Computed data for elemental crystals: Poisson's ratio and Young's modulus

We calculated the Poisson's ratio and Young's modulus of 13 elemental crystals with optB88-vdW in VASP 6.6.1. The table collects the results.

```
crystal  structure  Poisson's ratio  Young's modulus (GPa)
Mn             bcc           0.4157                  120.2
Al             fcc           0.3730                   52.9
Ti             fcc           0.3555                   97.3
Ta             bcc           0.3536                  176.2
Zr             fcc           0.3478                   85.2
Ti             hcp           0.3360                  114.5
Hf             fcc           0.3119                  120.3
Mo             bcc           0.3106                  296.5
Rh             fcc           0.2600                  380.8
Te          P3_121           0.2429                   42.3
Ge        P6_3/mmc           0.2229                   95.4
Si         diamond           0.2104                  153.8
Ge        P4_32_12           0.1842                   97.6
```

In this set, the Young's modulus does not follow the Poisson's ratio in any clear way. Among these crystals, Rh has the highest Young's modulus, at 380.8 GPa, and Te the lowest Young's modulus, at 42.3 GPa.